**Films with (010) faces that contain phosphorus compared by band gap, mean nearest-neighbour distance and surface energy**

Given: the band gap, mean nearest-neighbour distance and surface energy of 9 films with (010) faces that contain phosphorus, as calculated with PBEsol in VASP 6.6.1.

| crystal | crystal structure | film | band gap (eV) | mean nearest-neighbour distance (Å) | surface energy (J/m²) |
|---|---|---|---|---|---|
| MnCoP(010) | Pnma | 3.4 Å | 0.000 | 2.2481 | 2.47 |
| OsP2(010) | Pnnm | 17.7 Å | 0.562 | 2.2585 | 2.15 |
| Al3GaP4(010) | Cm | 5.8 Å | 1.163 | 2.3299 | 0.93 |
| TaNbP4(010) | Cm | 6.5 Å | 0.000 | 2.3765 | 2.10 |
| Al5As4P(010) | Cm | 8.0 Å | 1.087 | 2.4012 | 0.83 |
| Al2InAsP2(010) | Imm2 | 12.0 Å | 0.736 | 2.4015 | 0.98 |
| RuWP2(010) | Pmn2_1 | 11.6 Å | 0.000 | 2.4043 | 2.37 |
| Ga2InSb2P(010) | Imm2 | 6.4 Å | 0.000 | 2.5653 | 0.62 |
| Sr3P4(010) | Fdd2 | 4.3 Å | 1.367 | 2.5660 | 0.61 |

As a tendency, the mean nearest-neighbour distance is smaller where the surface energy is higher. RuWP2(010) breaks this tendency: its surface energy is higher than that of Al3GaP4(010) (2.37 J/m² against 0.93 J/m²), yet its mean nearest-neighbour distance is larger (2.4043 Å against 2.3299 Å). Sr3P4(010) has the largest mean nearest-neighbour distance in the table, 2.5660 Å. MnCoP(010) has the smallest mean nearest-neighbour distance, 2.2481 Å.